## Maximum atomic spin moment and maximum gap near the Fermi level for a set of point defects in crystals that contain tellurium

The table lists the maximum atomic spin moment and maximum gap near the Fermi level of 7 point defects in crystals that contain tellurium, calculated with LDA in CP2K. The calculations used structures previously relaxed with PBEsol.

| crystal | crystal structure | defect | max. spin moment of an atom (μB) | max. gap near the Fermi level (eV) |
|---|---|---|---|---|
| Al4Te2SeS | – | As-doped, sheet, cell of 32 atoms | 0.465 | 1.208 |
| KInTe2 | I4/mcm | Ti-doped, cell of 32 atoms | 0.863 | 0.871 |
| Ga2TeS2 | I4_1md | Sn-doped, cell of 30 atoms | 0.391 | 0.640 |
| MoTeSe | – | Mo-on-Se antisite, sheet, cell of 36 atoms | 1.312 | 0.639 |
| Zn2TeSe | R3m | Zn-on-Se antisite, cell of 28 atoms | 0.000 | 0.534 |
| MnTe | Cmc2_1 | N interstitial, cell of 33 atoms | 4.524 | 0.520 |
| K4SnTe4 | P-43m | 25% As | 0.781 | 0.398 |

The largest maximum atomic spin moment in the table belongs to the N interstitial in MnTe, at 4.524 μB. The smallest maximum atomic spin moment belongs to the Zn-on-Se antisite in Zn2TeSe, at 0.000 μB. The maximum gap near the Fermi level varies without clear dependence on the maximum atomic spin moment in this table.